## Calculated density of states near the Fermi level and layer spacing of sheets that contain titanium

We calculated the density of states near the Fermi level and layer spacing of 11 sheets that contain titanium with rVV10 in the unnamed code. The results are collected in the table.

| crystal | form | DOS within 0.2 eV of the Fermi level (states/eV per atom) | layer spacing (Å) |
|---|---|---|---|
| Ti2Te2C | 3 layers | 0.945 | 6.65 |
| TiNbSe | 2 layers | 0.662 | 10.06 |
| Zr2TiTe6 | 2 layers | 0.353 | 6.76 |
| HfTi2Se6 | 2 layers | 0.272 | 6.15 |
| TiSe2 | 3 layers | 0.305 | 6.28 |
| TiSnSe4 | 2 layers | 0.255 | 6.18 |
| Zr2TiWTe8 | 2 layers | 0.624 | 6.78 |
| Ti2TaSe6 | 2 layers | 0.485 | 6.19 |
| HfTiSe4 | 3 layers | 0.194 | 6.15 |
| MgTiSnTe4 | 2 layers | 0.511 | 14.21 |
| Ti2PbBiO6 | 2 layers | 0.171 | 6.37 |

In general, the density of states near the Fermi level is higher where the layer spacing is larger. MgTiSnTe4 and Ti2Te2C run against this tendency. The layer spacing is 14.21 Å for MgTiSnTe4 and 6.65 Å for Ti2Te2C, but the density of states near the Fermi level of MgTiSnTe4, 0.511 states/eV per atom, is lower than that of Ti2Te2C, 0.945 states/eV per atom. Among these crystals, the density of states near the Fermi level is highest for Ti2Te2C, at 0.945 states/eV per atom, and lowest for Ti2PbBiO6, at 0.171 states/eV per atom.